## Effective electron mass, effective hole mass and minimum direct gap of crystals that contain gallium

VASP 6.6.1 calculations with RPBE gave the effective electron mass, effective hole mass and minimum direct gap of the 7 crystals that contain gallium in the table. All crystal structures had been relaxed with PBE before these calculations. The mean atomic mass is not a calculated result but follows from the formula.

<table>
<tr><th>crystal</th><th>electron mass (mₑ)</th><th>hole mass (mₑ)</th><th>mean atomic mass (u)</th><th>minimum direct gap (eV)</th></tr>
<tr><td>YSc3GaN5 (R3m)</td><td>0.301</td><td>0.6</td><td>36.35</td><td>1.30</td></tr>
<tr><td>AlGaS3 (R3c)</td><td>0.165</td><td>0.7</td><td>38.58</td><td>1.61</td></tr>
<tr><td>YSc2Ga2N5 (R3m)</td><td>0.432</td><td>0.7</td><td>38.83</td><td>1.54</td></tr>
<tr><td>AlGaIn2O6 (R3)</td><td>0.222</td><td>1.7</td><td>42.23</td><td>2.08</td></tr>
<tr><td>Al2Ga6P7N (Pm)</td><td>0.168</td><td>0.2</td><td>43.95</td><td>0.83</td></tr>
<tr><td>AlGaIn2S6 (R3)</td><td>0.099</td><td>0.7</td><td>51.87</td><td>0.91</td></tr>
<tr><td>AlGaInAs3 (Imm2)</td><td>0.034</td><td>0.1</td><td>72.72</td><td>0.40</td></tr>
</table>

Crystals with a larger effective hole mass tend to have a larger minimum direct gap. The tendency fails for AlGaIn2S6 compared with YSc3GaN5. Its effective hole mass is larger (0.7 mₑ against 0.6 mₑ), but its minimum direct gap is smaller (0.91 eV against 1.30 eV).